# Calculated band gap, electron affinity and ionisation energy of films with (0001) faces

For 7 films with (0001) faces, the band gap, electron affinity and ionisation energy were calculated with r2SCAN+rVV10 using VASP, and the results are collected in the table below. The crystal structures used in these calculations had previously been relaxed with r2SCAN.

```
crystal      crystal structure    film  band gap (eV)  electron affinity (eV)  ionisation energy (eV)
LaOF(0001)                R-3m  20.1 Å          4.465                     1.4                   5.835
BeF2(0001)              P3_121   8.7 Å          7.926                     2.2                  10.158
Ga2O3(0001)               R-3c   9.0 Å          3.471                     3.6                   7.058
SiO2(0001)              P3_221   9.1 Å          4.362                     4.3                   8.703
In2O3(0001)               R-3c   9.8 Å          1.891                     4.7                   6.569
Lu2S3(0001)               R-3c  12.0 Å          2.667                     4.9                   7.522
Sn3N4(0001)             P6_3/m   8.6 Å          0.298                     5.6                   5.945
```

As a general tendency, rather than a rule, the crystals with a larger electron affinity are those with a smaller band gap. Compared with LaOF(0001), BeF2(0001) has the larger electron affinity (2.2 eV against 1.4 eV) and nevertheless the larger band gap (7.926 eV against 4.465 eV), contrary to the tendency. Among these crystals, the electron affinity is largest for Sn3N4(0001) (5.6 eV) and smallest for LaOF(0001) (1.4 eV).